# Calculated minimum direct gap, ionisation energy and electron affinity of films that contain selenium

Listed are 8 films that contain selenium with their minimum direct gap, ionisation energy and electron affinity, as calculated with WC in GPAW. Before these calculations, the structures were relaxed with r2SCAN.

| crystal | crystal structure | film | minimum direct gap (eV) | ionisation energy (eV) | electron affinity (eV) |
|---|---|---|---|---|---|
| Ca2TeSe(11-20) | R3m | 9.5 Å | 2.43 | 5.162 | 2.76 |
| MgHgTeSe(11-20) | R3m | 4.4 Å | 2.09 | 5.658 | 3.57 |
| MgPbSe2(11-20) | R-3m | 8.1 Å | 1.90 | 5.166 | 3.45 |
| ZnCdTeSe(11-20) | R3m | 8.6 Å | 1.44 | 5.491 | 4.05 |
| Pb2SeS(100) | P4/nmm | 6.4 Å | 1.17 | 4.500 | 3.76 |
| PbSe(110) | rock salt | 8.6 Å | 1.12 | 4.514 | 3.46 |
| GaTlSe2(100) | I4/mcm | 4.0 Å | 0.84 | 5.416 | 4.57 |
| Sn3Te2Se(11-20) | P-3m1 | 8.7 Å | 0.75 | 4.488 | 3.80 |

A larger minimum direct gap tends to go with a smaller electron affinity. The tendency does not hold for ZnCdTeSe(11-20) and PbSe(110): the minimum direct gap of ZnCdTeSe(11-20) is larger (1.44 eV against 1.12 eV), while its electron affinity is larger (4.05 eV against 3.46 eV). The electron affinity ranges from 2.76 eV for Ca2TeSe(11-20) to 4.57 eV for GaTlSe2(100).